## Volume per atom, band gap and effective hole mass of crystals of three elements

The data set covers 11 crystals of three elements. For each of them the table gives the volume per atom, band gap and effective hole mass, calculated with r2SCAN+D3(BJ) in the unnamed plane-wave code.

```
crystal	volume per atom (Å³)	band gap (eV)	hole mass (mₑ)
AlGa3Te10 (P1)	32.2	0.65	0.309
InBiSe3 (R3m)	27.2	1.06	0.531
LiPO2 (P3m1)	11.8	1.76	0.540
SnSeS (P3m1)	24.6	1.24	0.669
ScSbTe3 (P3m1)	35.4	0.89	0.742
CdAsSe3 (R-3)	25.7	1.35	0.929
Mo2TeS3 (Pmn2_1)	19.8	0.78	0.939
LiScO2 (R-3m)	12.3	4.40	1.171
BiTeBr (Pnma)	33.7	1.48	1.573
LiCuCl2 (R-3m)	16.2	2.59	1.909
MgH6C2 (P2_1/c)	8.3	4.11	2.161
```

As a rule, the band gap is smaller where the volume per atom is larger, though not in every case. BiTeBr has a larger volume per atom than Mo2TeS3 (33.7 Å³ against 19.8 Å³), yet its band gap is larger (1.48 eV against 0.78 eV).

The volume per atom ranges from 8.3 Å³ for MgH6C2 up to 35.4 Å³ for ScSbTe3. For the 3 crystals that contain lithium, the volume per atom averages 13.4 Å³, against 25.9 Å³ for the remaining ones.